For 20 films that contain magnesium, the ionisation energy and minimum direct gap were calculated with r2SCAN. The calculations were done in VASP 6.6.1. The table shows the results.

| crystal | crystal structure | film | ionisation energy (eV) | minimum direct gap (eV) |
|---|---|---|---|---|
| MgPbSe2(11-20) | R-3m | 6.1 Å | 4.515 | 0.503 |
| MgSiAs2(110) | I-42d | 6.3 Å | 5.256 | 0.606 |
| Mg4ZnO5(100) | C2/m | 17.2 Å | 4.438 | 0.608 |
| MgCd3O4(010) | Amm2 | 12.9 Å | 5.584 | 0.809 |
| MgBe2As2(11-20) | P-3m1 | 15.1 Å | 4.620 | 1.076 |
| MgGeP2(110) | I-42d | 8.2 Å | 5.588 | 1.279 |
| MgTe2(110) | Pa-3 | 9.9 Å | 5.180 | 1.308 |
| MgTe(001) | rock salt | 11.9 Å | 5.275 | 1.602 |
| MgPb2Te2Se(110) | I4mm | 12.6 Å | 4.616 | 1.621 |
| SrMgSe2(110) | P4/mmm | 11.8 Å | 4.709 | 1.744 |
| MgHg2Te2S(11-20) | P3m1 | 4.5 Å | 5.712 | 2.029 |
| Mg2Hg2SeS3(11-20) | R3m | 6.3 Å | 6.053 | 2.076 |
| Mg4HgTe5(100) | I-4 | 10.2 Å | 5.800 | 2.163 |
| MgZn2Se3(11-20) | P3m1 | 8.1 Å | 6.136 | 2.700 |
| MgZnO2(11-20) | P3m1 | 6.5 Å | 5.939 | 2.742 |
| MgSe(001) | rock salt | 13.6 Å | 5.549 | 2.852 |
| MgC2(001) | I4/mmm | 11.2 Å | 7.033 | 2.906 |
| Mg4Se3S(11-20) | P-6m2 | 6.7 Å | 5.756 | 2.932 |
| MgZnSeS(11-20) | P3m1 | 8.0 Å | 6.368 | 3.183 |
| Mg2Ge3O8(100) | C2/m | 14.6 Å | 5.623 | 4.234 |

The largest minimum direct gap in the table belongs to Mg2Ge3O8(100) (4.234 eV). The smallest minimum direct gap belongs to MgPbSe2(11-20) (0.503 eV). The columns for minimum direct gap and ionisation energy show a trend. The ionisation energy mostly increases as the minimum direct gap increases. One exception can be seen when Mg2Ge3O8(100) is compared with MgZn2Se3(11-20). Mg2Ge3O8(100) has the larger minimum direct gap, 4.234 eV against 2.700 eV. But its ionisation energy is lower, 5.623 eV against 6.136 eV. MgPb2Te2Se(110) and MgCd3O4(010) are another exception. MgPb2Te2Se(110) has the larger minimum direct gap, with 1.621 eV against 0.809 eV. Still, its ionisation energy of 4.616 eV is lower than the 5.584 eV of MgCd3O4(010).